Calculated gap between filled and empty levels, distance to the site's neighbours and change in volume per atom of point defects in crystals that contain oxygen

Below are the gap between filled and empty levels, distance to the site's neighbours and change in volume per atom of 6 point defects in crystals that contain oxygen, each obtained from a PBE calculation in CP2K 2026.2.

```
crystal    crystal structure                                           defect  gap between filled and empty levels (eV)  mean distance to neighbours (Å)  change in volume (%)
HfO2                  Pca2_1                                         12.5% Zr                                       4.2                             2.18                  0.59
YNbSi2O8               I-4m2                                           25% Ga                                       0.0                             1.84                  3.85
ZnCdSnO4              Pmc2_1                                          12.5% N                                       0.0                             2.18                  2.23
WO3                   P4/nmm                                           25% Ta                                       0.0                             1.93                  1.36
BaTiO3                  Amm2  16.7% Ni, +1% biaxial strain in the (001) plane                                       0.5                             1.98                 -0.92
LaTa2AgO7              I-4m2                       Nb-doped, cell of 44 atoms                                       1.5                             2.03                  0.09
```

Where the change in volume per atom is larger, the gap between filled and empty levels is usually smaller. One case against the trend: for HfO2 with 12.5% Zr the change in volume per atom is 0.59 % and the gap between filled and empty levels is 4.2 eV, for BaTiO3 with 16.7% Ni the change in volume per atom is -0.92 % and the gap between filled and empty levels is 0.5 eV. The larger change in volume per atom here comes with the larger gap between filled and empty levels.